What follows are the calculated mean nearest-neighbour distance and formation energy of 10 crystals that contain yttrium. The method was LDA, and the program was CP2K 2026.2. No calculation was needed for the mean atomic mass. The chemical formula fixes it.

| crystal | structure | mean atomic mass (u) | mean nearest-neighbour distance (Å) | formation energy (eV/atom) |
|---|---|---|---|---|
| YCI | C2/m | 76 | 2.2184 | -1.114 |
| YAlO3 | R-3c | 33 | 1.9354 | -3.709 |
| Y2Sc3N5 | C2/m | 38 | 2.2455 | -2.255 |
| YSc6N7 | R-3m | 33 | 2.2370 | -2.349 |
| CsYCdN2 | P-4m2 | 72 | 2.4688 | -0.592 |
| YGa6 | Pm-3m | 72 | 2.5389 | 0.501 |
| YAl4BN6 | P3m1 | 24 | 1.8232 | -1.421 |
| YScGa2N4 | P2/m | 41 | 2.1733 | -1.233 |
| YAlGa2N4 | Pm | 39 | 1.9288 | -1.181 |
| YScAlN3 | P2/m | 34 | 2.1847 | -1.901 |

The formation energy is highest for YGa6 (0.501 eV/atom) and lowest for YAlO3 (-3.709 eV/atom). The mean atomic mass and the formation energy mostly move together. A higher mean atomic mass usually comes with a higher formation energy. Y2Sc3N5 and YAl4BN6 go against this tendency. Y2Sc3N5 has the higher mean atomic mass, 38 u against 24 u. Yet its formation energy is lower, -2.255 eV/atom against -1.421 eV/atom.